Values of volume per atom and density for 12 crystals of space group I-4m2 are given below. They were computed with SIESTA using WC. The mean atomic mass listed for each crystal follows directly from its formula.

| crystal | volume per atom (Å³) | density (g/cm³) | mean atomic mass (u) |
|---|---|---|---|
| Hg3TeS2 | 28.58 | 7.7 | 132.2 |
| Cd3TeS2 | 27.84 | 5.3 | 88.2 |
| Ga2AgAsSe2 | 24.44 | 5.4 | 80.0 |
| GaIn2P3 | 24.02 | 4.5 | 65.4 |
| Si2Ge3Sn | 23.92 | 4.5 | 65.5 |
| Zn3TeS2 | 22.41 | 4.8 | 64.6 |
| SiSn | 21.66 | 5.6 | 73.4 |
| GaSi | 16.88 | 4.8 | 48.9 |
| SnSeSN2 | 16.14 | 5.3 | 51.6 |
| PdPtSi | 15.40 | 11.8 | 109.9 |
| ScTaO4 | 13.08 | 6.1 | 48.3 |
| HfSi2GeO8 | 10.21 | 5.9 | 36.3 |

A higher mean atomic mass mostly goes with a larger volume per atom. PdPtSi and GaIn2P3 do not follow this tendency. The mean atomic mass of PdPtSi is higher (109.9 u vs. 65.4 u), yet its volume per atom is smaller than that of GaIn2P3 (15.40 Å³ vs. 24.02 Å³). For the 3 entries that contain tellurium, the mean volume per atom is 26.28 Å³. It is 18.42 Å³ for all other entries.

Not all of these crystals are necessarily makeable. The calculations do not address this, and some crystals exist only on paper.